Computed gap between filled and empty levels and maximum atomic spin moment for oxygen interstitials

Listed below are the gap between filled and empty levels and maximum atomic spin moment of 8 oxygen interstitials, as calculated with PBE using VASP.

```
crystal,crystal structure,defect,gap between filled and empty levels (eV),max. spin moment of an atom (μB)
NiSb2O4,P4_2/mbc,"O interstitial, cell of 29 atoms",0.72,1.57
MnO,R-3m,"O interstitial, +4.5% biaxial strain in the (0001) plane, cell of 33 atoms",0.52,4.29
ScInCu2O4,P2/m,"O interstitial, cell of 33 atoms",0.51,0.41
MnS,I-4m2,"O interstitial, cell of 33 atoms",0.22,4.01
MnGeO3,R3c,"O interstitial, cell of 41 atoms",0.00,4.41
Si5Sn,P2/m,"O interstitial, cell of 25 atoms",0.00,0.00
BaCuB2O5,C2,"O interstitial, cell of 28 atoms",0.00,0.47
V2Cr2O7,C2/m,"O interstitial, cell of 34 atoms",0.00,2.84
```

When the crystals are compared by gap between filled and empty levels, no consistent trend in the maximum atomic spin moment is observed. For the O interstitial in MnO and the O interstitial in ScInCu2O4, nearly identical gaps between filled and empty levels (0.52 eV vs 0.51 eV) are accompanied by distinctly different maximum atomic spin moments (4.29 μB vs 0.41 μB).